Table of volume per atom, transverse speed of sound and c-axis thermal expansion coefficient at 300 K for crystals that contain scandium

Listed here are 10 crystals that contain scandium together with their volume per atom, transverse speed of sound and c-axis thermal expansion coefficient at 300 K, as calculated in UPET 0.3.1 at the PET-OMAD-S level. The mean atomic mass is not a calculated result but follows directly from the formula.

| crystal | structure | volume per atom (Å³) | transverse speed of sound (km/s) | c-axis thermal expansion coefficient at 300 K (×10⁻⁶/K) | mean atomic mass (u) |
|---|---|---|---|---|---|
| Sc2AlN3 | I4/mmm | 10.33 | 6.2 | 7 | 26.49 |
| Sc3GaN4 | I4/mmm | 10.77 | 5.4 | 11 | 32.58 |
| ScAl2N3 | P3m1 | 11.69 | 4.7 | 1 | 23.49 |
| KScO2 | R-3m | 13.43 | 4.2 | 15 | 29.01 |
| YScP2O8 | I-4m2 | 11.21 | 4.2 | 7 | 26.98 |
| LuScP2O8 | I-4m2 | 11.00 | 3.8 | 3 | 34.16 |
| ScIn2N3 | P-3m1 | 12.09 | 3.7 | 10 | 52.77 |
| ScGaInN3 | P3m1 | 11.04 | 3.7 | 9 | 45.25 |
| ScGaIn2N4 | R-3m | 11.43 | 3.6 | 16 | 50.04 |
| BaScGeH | P-6m2 | 22.11 | 2.4 | 44 | 63.98 |

There is a broad tendency for the c-axis thermal expansion coefficient at 300 K and the mean atomic mass to rise together, with some exceptions. Compare KScO2 and ScGaInN3: the c-axis thermal expansion coefficient at 300 K is larger for KScO2 (15 ×10⁻⁶/K as opposed to 9 ×10⁻⁶/K), yet the mean atomic mass of KScO2 is lower, at 29.01 u against 45.25 u.